Point defects in crystals that contain strontium: maximum shift of a host atom and outward shift of the neighbours

This table contains calculated maximum shift of a host atom and outward shift of the neighbours for 12 point defects in crystals that contain strontium. Method: SevenNet-l3i5+D3(BJ). Program: SevenNet.

| crystal | crystal structure | defect | max. shift of a host atom (Å) | mean outward shift of neighbours (Å) |
|---|---|---|---|---|
| SrAlGeH | P3m1 | Al vacancy, cell of 35 atoms | 1.0 | 1.020 |
| BaSrTi2O6 | R3m | Ti vacancy (site 1 of 2), cell of 29 atoms | 0.3 | 0.166 |
| SrTiO3 | cubic perovskite | O vacancy, cell of 39 atoms | 0.1 | 0.084 |
| Ba3Sr2Ta2Nb2O15 | P3m1 | O vacancy (site 2 of 5), cell of 23 atoms | 0.2 | 0.073 |
| SrF2 | fluorite | F vacancy, cell of 23 atoms | 0.1 | 0.060 |
| Sr2SnS4 | Ama2 | Sr vacancy (7-fold site), cell of 27 atoms | 1.2 | -0.004 |
| BaSrPI | R3m | Sr-on-Ba antisite, cell of 28 atoms | 0.1 | -0.044 |
| SrInSn | P6_3/mmc | Sr vacancy (next to 6 Sn), cell of 35 atoms | 0.1 | -0.045 |
| Sr2ScVO6 | I4/m | Sc-on-Sr antisite, cell of 30 atoms | 0.7 | -0.060 |
| BaSrF4 | R-3m | Sr-on-Ba antisite, cell of 24 atoms | 0.1 | -0.093 |
| SrCaAu4O8 | I-4 | O vacancy (site 1 of 2), cell of 27 atoms | 0.2 | -0.119 |
| SrC2 | I4/mmm | C vacancy, cell of 23 atoms | 0.6 | -0.604 |

A relation between maximum shift of a host atom and outward shift of the neighbours cannot be made out from these values. Of all entries, the Al vacancy in SrAlGeH has the largest outward shift of the neighbours, 1.020 Å, and the C vacancy in SrC2 the smallest outward shift of the neighbours, -0.604 Å.